**Films with (11-20) faces: electron affinity, minimum direct gap and mean nearest-neighbour distance**

We now look at 14 films with (11-20) faces. Their electron affinity, minimum direct gap and mean nearest-neighbour distance, as given below, come from PBE calculations carried out in GPAW 26.7.0.

```
crystal,crystal structure,film,electron affinity (eV),minimum direct gap (eV),mean nearest-neighbour distance (Å)
ZnSiAsP(11-20),R3m,7.8 Å,4.808,0.3,2.3213
Ge2SnPb(11-20),P3m1,4.5 Å,4.217,0.4,2.6825
Si6SnC(11-20),R3m,3.8 Å,4.493,0.6,2.1349
AlIn2SbAs2(11-20),P3m1,6.6 Å,4.492,0.6,2.6037
GePb3C2(11-20),P3m1,4.0 Å,4.131,0.6,2.3120
TaGaC2(11-20),R3m,3.4 Å,3.385,0.8,1.9703
AlInS3(11-20),R3c,6.4 Å,4.941,1.2,2.3482
GaSb(11-20),wurtzite,4.4 Å,3.756,1.4,2.6348
GaBAs2(11-20),R3m,3.7 Å,4.087,1.4,2.1162
Ga2CS(11-20),R3m,3.5 Å,3.905,1.8,2.0367
ZnCdSe2(11-20),P3m1,4.2 Å,3.627,2.4,2.4523
ZnS(11-20),wurtzite,7.7 Å,3.607,2.6,2.2920
Na2BrCl(11-20),R-3m,10.4 Å,2.206,3.8,2.8122
BaSrF4(11-20),R-3m,6.5 Å,0.975,5.2,2.5171
```

For this set of crystals, the mean nearest-neighbour distance and the minimum direct gap vary without any clear link between them. The mean nearest-neighbour distance ranges from 1.9703 Å for TaGaC2(11-20) up to 2.8122 Å for Na2BrCl(11-20).